## A computational survey of band gaps in crystals of four elements

Calculated values of the band gaps are presented for 6 crystals of four elements. The calculations were carried out with VASP 6.6.1 at the Hartree-Fock level. The geometries used here were obtained from earlier relaxations with HSE06. The mean atomic mass listed in the table is obtained from the composition alone and not from the calculations.

```
crystal	structure	band gap (eV)	mean atomic mass (u)
KNaTa2O6	P4/mmm	11.842	52.0
KNaNb2O6	P4/mmm	11.156	34.4
BaLiCuO2	Imma	10.987	48.0
MgHg2PbTe4	R3m	6.024	142.9
ZnHg2PbTe4	R3m	5.928	148.0
BeHg2PbTe4	R3m	5.585	141.0
```

The band gap is largest for KNaTa2O6, at 11.842 eV, and smallest for BeHg2PbTe4, at 5.585 eV. The mean atomic mass and the band gap broadly move in opposite directions: where the former is higher, the latter is usually smaller. One exception is KNaTa2O6 relative to KNaNb2O6. The mean atomic mass is 52.0 u for KNaTa2O6 and 34.4 u for KNaNb2O6, but the band gap of KNaTa2O6, 11.842 eV, is larger than the 11.156 eV of KNaNb2O6. Among the 3 crystals that contain lead, the mean band gap is 5.846 eV. The remaining crystals have a mean of 11.328 eV.